**Minimum direct gaps across crystals of space group P-62m**

Here are 10 crystals of space group P-62m with their minimum direct gaps. These values come from HSE06 calculations run in VASP. The crystal structures were relaxed beforehand with r2SCAN, not with the method used for these values. Unlike the other columns, the mean atomic mass is simply worked out from the formula.

| crystal | minimum direct gap (eV) | mean atomic mass (u) |
|---|---|---|
| Ba2H3NO6 | 4.552 | 32 |
| K5LiSe3 | 2.246 | 49 |
| K5CuSe3 | 1.639 | 55 |
| K5AgSe3 | 1.971 | 60 |
| NaS | 2.899 | 28 |
| CaAs | 1.593 | 58 |
| K5NaSe3 | 2.013 | 51 |
| Sr2H3NO6 | 5.227 | 24 |
| KS | 2.984 | 36 |
| Ca2H3NO6 | 5.246 | 16 |

On the whole, mean atomic mass and minimum direct gap move in opposite directions here. Where the mean atomic mass is higher, the minimum direct gap is usually smaller. Compare Ba2H3NO6 with NaS. Although Ba2H3NO6 has the higher mean atomic mass, 32 u against 28 u, its minimum direct gap of 4.552 eV is larger than that of NaS, 2.899 eV.